### Films with (100) faces: work function, surface energy and mean nearest-neighbour distance

The table lists the work function, surface energy and mean nearest-neighbour distance of 8 films with (100) faces, all calculated with r2SCAN in the unnamed code.

```
crystal          crystal structure   film  work function (eV)  surface energy (J/m²)  mean nearest-neighbour distance (Å)
Sr2As(100)                  I4/mmm  9.5 Å                 2.4                  0.406                                3.162
NiPdGe2(100)                Pmn2_1  3.5 Å                 5.0                  1.151                                2.443
TiWO4(100)                   I-4m2  5.8 Å                 4.5                  1.402                                1.852
Ni2Cu5(100)                   C2/m  4.1 Å                 4.5                  2.012                                2.405
Zr2TaGe2(100)               P4/mbm  3.5 Å                 4.0                  2.435                                2.752
Ti2NiPtSi2(100)             Pmn2_1  7.4 Å                 4.6                  2.551                                2.390
VNi2(100)                     Immm  3.7 Å                 4.5                  2.839                                2.350
Ta8Pd(100)                  I4/mmm  4.8 Å                 3.7                  3.172                                2.710
```

Across the table, the mean nearest-neighbour distance and the surface energy vary without a clear connection. Of all entries, Ta8Pd(100) has the highest surface energy, 3.172 J/m², and Sr2As(100) the lowest, 0.406 J/m².